## Crystals that contain germanium: volume per atom, band gap and density

For 7 crystals that contain germanium, the volume per atom, band gap and density were calculated with optB88-vdW using VASP, and the results are given below.

| crystal | structure | volume per atom (Å³) | band gap (eV) | density (g/cm³) |
|---|---|---|---|---|
| Si3Ge | P-6m2 | 21.3 | 0.4 | 3.062 |
| SrZnCuGe2 | I-4m2 | 19.7 | 0.0 | 6.112 |
| Pd2PtRuGe4 | Pm | 16.5 | 0.0 | 10.029 |
| HfTa2NbCo6Ge2 | P3m1 | 13.3 | 0.0 | 11.752 |
| GeC | P3m1 | 12.5 | 1.9 | 5.631 |
| GeC | P6_3mc | 12.5 | 2.1 | 5.632 |
| Hf3GeO8 | P-43m | 10.7 | 4.3 | 9.498 |

Crystals with a larger band gap mostly have a smaller volume per atom. Si3Ge and Pd2PtRuGe4 go against this tendency. The band gap of Si3Ge is larger (0.4 eV against 0.0 eV), yet its volume per atom is larger: 21.3 Å³ against 16.5 Å³.

The calculations do not settle which of these crystals can actually be made. Some of them exist only on paper.